**Heat capacity at 300 K, Poisson's ratio, Grüneisen parameter and mean nearest-neighbour distance computed for crystals of space group P-43m**

I calculated the heat capacity at 300 K, Poisson's ratio, Grüneisen parameter and mean nearest-neighbour distance of 17 crystals of space group P-43m with PBEsol, using Quantum ESPRESSO 7.5, and the values are collected in the table below.

```
crystal,isobaric heat capacity at 300 K (J/(K·mol of atoms)),Poisson's ratio,Grüneisen parameter at 300 K,mean nearest-neighbour distance (Å)
Si3C5,12.6,0.161,0.82,1.7324
B4AsN3,12.7,0.160,1.15,1.6876
InB3N4,13.8,0.270,1.37,1.7034
B4As3N,16.2,0.161,0.97,1.8354
Be4TeS3,19.1,0.223,0.88,2.1606
Si7C,19.1,0.236,0.35,2.1206
Be4Te3S,20.2,0.224,0.89,2.2618
InB3As4,20.3,0.240,0.87,2.1971
Al4As3N,21.2,0.283,0.59,2.1608
Al4SbP3,21.4,0.274,0.50,2.4215
AlIn3P4,22.2,0.291,0.57,2.4428
GaAl3As4,22.4,0.264,0.58,2.4572
NbCu3S4,22.6,0.245,0.87,2.3154
Al3InAs4,22.6,0.277,0.56,2.4856
Zn3HgS4,22.8,0.335,0.74,2.3537
In3BAs4,22.9,0.293,0.71,2.3300
Ga4As3P,23.0,0.243,0.74,2.4041
```

There is a loose tendency for crystals with a larger mean nearest-neighbour distance to have a smaller Grüneisen parameter. One case that goes against this is Ga4As3P and Si7C: Ga4As3P has the larger mean nearest-neighbour distance of the two (2.4041 Å against 2.1206 Å), yet its Grüneisen parameter of 0.74 is larger than the 0.35 of Si7C.

I see this again for Be4Te3S against Si3C5. The values of 2.2618 Å and 1.7324 Å make Be4Te3S the one with the larger mean nearest-neighbour distance, whereas its Grüneisen parameter, at 0.89, is larger than the value for Si3C5, 0.82. The 5 crystals that contain boron have a mean Grüneisen parameter of 1.01. For the others it is 0.67. Of all the crystals here, InB3N4 has the largest Grüneisen parameter, 1.37, and Si7C the smallest Grüneisen parameter, 0.35.